We report the density, volume per atom and band gap of 9 crystals of four elements. The values were obtained from LDA calculations in CP2K. The mean atomic mass follows from the formula alone and does not come from the calculations. The volumes from LDA are usually slightly smaller than measured. Consequently, the densities are slightly overestimated.

| crystal | structure | density (g/cm³) | volume per atom (Å³) | band gap (eV) | mean atomic mass (u) |
|---|---|---|---|---|---|
| BiSb3Te2Se4 | Cm | 6.8 | 27.866 | 0.4 | 115 |
| GaInTeSe | Ima2 | 6.3 | 25.954 | 0.0 | 98 |
| CdGeAsP | I2_12_12_1 | 5.3 | 22.886 | 0.3 | 73 |
| GaInCu2Se4 | I-42m | 5.8 | 22.331 | 0.0 | 78 |
| GaInSb2N4 | Pm | 6.3 | 16.062 | 0.0 | 61 |
| MgCdNF | P3m1 | 4.7 | 14.981 | 0.0 | 42 |
| YScInN3 | Pmmm | 6.5 | 12.450 | 0.7 | 48 |
| Al2GaInN4 | P-42m | 5.3 | 11.587 | 2.1 | 37 |
| YSc3Ga3N7 | R3m | 5.9 | 10.617 | 0.6 | 38 |

- Of all crystals listed, BiSb3Te2Se4 has the largest volume per atom (27.866 Å³), while YSc3Ga3N7 has the smallest volume per atom (10.617 Å³).
- Crystals with a higher mean atomic mass tend to have a larger volume per atom as well.
- GaInCu2Se4 and CdGeAsP run against this tendency. GaInCu2Se4 has the higher mean atomic mass of the two (78 u against 73 u), yet its volume per atom is smaller (22.331 Å³ against 22.886 Å³).
- Separating the 5 crystals that contain nitrogen from the rest gives mean volume per atom values of 13.139 Å³ and 24.759 Å³, respectively.